This table holds calculated values of the ionisation energy, electron affinity and band gap for 12 films with (110) faces. The calculations were done in GPAW at the HSE06@PBE level. The crystal structures were not relaxed with the same method. That step had already been done with PBE.

<table>
<tr><th>crystal</th><th>crystal structure</th><th>film</th><th>ionisation energy (eV)</th><th>electron affinity (eV)</th><th>band gap (eV)</th></tr>
<tr><td>LiBO2(110)</td><td>I-42d</td><td>7.4 Å</td><td>7.88</td><td>0.83</td><td>7.050</td></tr>
<tr><td>SnC(110)</td><td>zinc blende</td><td>5.4 Å, H-capped</td><td>5.17</td><td>2.11</td><td>3.061</td></tr>
<tr><td>CsAu(110)</td><td>CsCl type</td><td>12.4 Å</td><td>3.89</td><td>2.18</td><td>1.705</td></tr>
<tr><td>MgHfN2(110)</td><td>I-42d</td><td>5.1 Å</td><td>4.61</td><td>2.37</td><td>2.239</td></tr>
<tr><td>Al2O3(110)</td><td>C2/m</td><td>8.6 Å</td><td>7.82</td><td>2.87</td><td>4.947</td></tr>
<tr><td>Mg2ZnCdO4(110)</td><td>P4mm</td><td>8.9 Å</td><td>6.10</td><td>3.64</td><td>2.458</td></tr>
<tr><td>SnPbTe2(110)</td><td>P4/mmm</td><td>16.2 Å</td><td>4.33</td><td>3.65</td><td>0.689</td></tr>
<tr><td>Si3GeC2(110)</td><td>C222_1</td><td>13.7 Å</td><td>5.03</td><td>3.86</td><td>1.174</td></tr>
<tr><td>ZnSe2(110)</td><td>Pa-3</td><td>4.5 Å</td><td>5.95</td><td>3.98</td><td>1.972</td></tr>
<tr><td>NbBO4(110)</td><td>I4_1/amd</td><td>4.4 Å</td><td>9.06</td><td>4.57</td><td>4.492</td></tr>
<tr><td>BP(110)</td><td>zinc blende</td><td>11.3 Å</td><td>5.99</td><td>4.92</td><td>1.065</td></tr>
<tr><td>SnO2(110)</td><td>I-42d</td><td>10.3 Å</td><td>9.08</td><td>5.93</td><td>3.150</td></tr>
</table>

For the band gap, the two extremes are LiBO2(110), at 7.050 eV, and SnPbTe2(110), at 0.689 eV. Crystals with a larger band gap mostly have a higher ionisation energy as well, although this is a tendency rather than a strict rule. Compare MgHfN2(110) with BP(110). Although the band gap of MgHfN2(110) (2.239 eV) is larger than that of BP(110) (1.065 eV), the ionisation energy of MgHfN2(110) (4.61 eV) is lower than that of BP(110) (5.99 eV). If we separate out the 5 crystals that contain oxygen, their band gap averages 4.419 eV. For the rest, the average is 1.701 eV.